The following table summarizes the band gaps of 8 crystals of space group Cm, as calculated with VASP at the PBE0 level. The structures used here were obtained from a preceding relaxation with LDA. Unlike the other columns, the mean atomic mass is determined by the composition alone and was not calculated.

\begin{tabular}{lrr}
\hline
crystal & mean atomic mass (u) & band gap (eV) \\
\hline
Sc2TiSiO7 & 25.3 & 6.77 \\
TaVSb2O10 & 45.4 & 3.26 \\
ZrTi2Pb3O9 & 63.5 & 4.08 \\
GePbSe3 & 103.3 & 0.61 \\
GaIn2P3 & 65.4 & 2.40 \\
AlIn4As2P3 & 72.9 & 2.08 \\
HfTi2Pb3O9 & 69.3 & 4.11 \\
VCd2AsO7 & 42.1 & 5.31 \\
\hline
\end{tabular}

A higher mean atomic mass is generally accompanied by a smaller band gap, although the trend is not strict. This tendency does not hold for HfTi2Pb3O9 and TaVSb2O10. Although HfTi2Pb3O9 has the higher mean atomic mass of the two (69.3 u against 45.4 u), its band gap, 4.11 eV, is larger than that of TaVSb2O10, 3.26 eV.

Whether all of these crystals can actually be prepared is not shown by calculations of this type, and some of them exist only as theoretical structures.